**Calculated maximum gap near the Fermi level and maximum atomic spin moment for point defects in crystals that contain selenium**

Below are 9 point defects in crystals that contain selenium. For each, maximum gap near the Fermi level and maximum atomic spin moment were computed with HSE06 in VASP. The structures were relaxed beforehand with r2SCAN+rVV10.

| crystal | crystal structure | defect | max. gap near the Fermi level (eV) | max. spin moment of an atom (μB) |
|---|---|---|---|---|
| InSe | R3m | close pair of Re dopants, cell of 28 atoms | 1.344 | 1.5 |
| W2Mo2TeSe7 | Cm | Mo-on-Se antisite (site 1 of 7), cell of 24 atoms | 0.945 | 2.1 |
| HfSe2 | CdI2 type | Mo-doped, cell of 27 atoms | 0.924 | 2.1 |
| WMo3Se8 | Pmm2 | Mo-on-Se antisite (site 4 of 4), cell of 24 atoms | 0.923 | 2.2 |
| WMo2Te4Se2 | P-6m2 | H interstitial, cell of 37 atoms | 0.705 | 0.5 |
| WSeS | P-6m2 | W-on-S antisite, cell of 24 atoms | 0.702 | 1.8 |
| WMoSe4 | P-6m2 | Ga-doped, cell of 24 atoms | 0.524 | 0.1 |
| BiSb3Se6 | R3m | Si-doped, cell of 30 atoms | 0.344 | 0.2 |
| Mo2Te3Se | P3m1 | Te vacancy (site 3 of 3), cell of 23 atoms | 0.320 | 0.0 |

- Where the maximum gap near the Fermi level is larger, the maximum atomic spin moment is mostly larger too.
- One exception is InSe (close pair of Re dopants). Its maximum gap near the Fermi level is larger than that of the Mo-on-Se antisite in WMo3Se8, 1.344 eV against 0.923 eV. Yet its maximum atomic spin moment is smaller, 1.5 μB against 2.2 μB.
- Compare the H interstitial in WMo2Te4Se2 (maximum gap near the Fermi level 0.705 eV, maximum atomic spin moment 0.5 μB) with the W-on-S antisite in WSeS (maximum gap near the Fermi level 0.702 eV, maximum atomic spin moment 1.8 μB). The maximum gap near the Fermi level is nearly equal, the maximum atomic spin moment is not.
- No crystal in the table exceeds InSe (close pair of Re dopants) in maximum gap near the Fermi level, at 1.344 eV. None falls below the Te vacancy in Mo2Te3Se, at 0.320 eV.